Maximum atomic spin moment and maximum gap near the Fermi level of point defects in crystals that contain chlorine

For 10 point defects in crystals that contain chlorine, the following table gives the maximum atomic spin moment and maximum gap near the Fermi level as calculated with HSE06@PBE in GPAW. Before these calculations, all structures were relaxed with PBE.

```
crystal	crystal structure	defect	max. spin moment of an atom (μB)	max. gap near the Fermi level (eV)
Mg2PCl	P3m1	Cl vacancy, cell of 35 atoms	0.05	0.871
RbClO3	R3m	25% Sr	0.08	5.073
CsRbCl2O6	R3m	Se-doped, cell of 30 atoms	0.14	4.387
CsTlICl	P4mm	25% Se	0.20	1.976
Li2BrCl	P4/mmm	Pb-doped, cell of 32 atoms	0.21	3.466
Rb2CaSnCl6	R3	Ba-doped, cell of 30 atoms	0.24	2.680
BaMgCl2F2	Cm	Se-doped, cell of 24 atoms	0.31	3.438
Mg2ZnCl6	–	Se-doped, sheet, cell of 27 atoms	0.33	3.461
BaSrCl2F2	Imma	Se-doped, cell of 24 atoms	0.35	3.842
Cs2LiCl3	Cmcm	Se-doped, cell of 24 atoms	0.36	3.065
```

The maximum atomic spin moment ranges from 0.05 μB for the Cl vacancy in Mg2PCl up to 0.36 μB for Se-doped Cs2LiCl3. Sorting by maximum gap near the Fermi level leaves the maximum atomic spin moment scattered without a clear pattern. On average, the maximum atomic spin moment is 0.15 μB for the 3 crystals that contain rubidium and 0.26 μB for the rest.